Net spin moments per atom, crystals that contain oxygen

The net spin moments per atom of 14 crystals that contain oxygen were calculated with r2SCAN, using GPAW 26.7.0, and are given in the table. The mean atomic mass column comes from the formula, not from the calculations.

```
crystal             net moment per atom (μB)  mean atomic mass (u)
Ti3VO8 (C222)                           0.08                    27
K2SrNiN6O12 (Fm-3)                      0.09                    23
BaSrZrVO6 (F-43m)                       0.10                    46
MnCr2O4 (spinel)                        0.14                    32
Hf2TaVO8 (Cmm2)                         0.17                    60
KMgNiIO6 (P312)                         0.20                    34
Sr2NiMoO6 (I4/m)                        0.20                    43
BaWMoO6 (P312)                          0.22                    57
CaMgNi4O8 (I-4)                         0.29                    31
VO2 (P2_1/c)                            0.33                    28
VO2 (Pbcn)                              0.33                    28
Y2Ru2O7 (Fd-3m)                         0.36                    45
TaFeO4 (P2_1/c)                         0.83                    50
FeHO2 (Pmn2_1)                          1.25                    22
```

In this set, mean atomic mass does not follow net spin moment per atom in any clear way. Net spin moment per atom is largest for FeHO2 (1.25 μB) and smallest for Ti3VO8 (0.08 μB).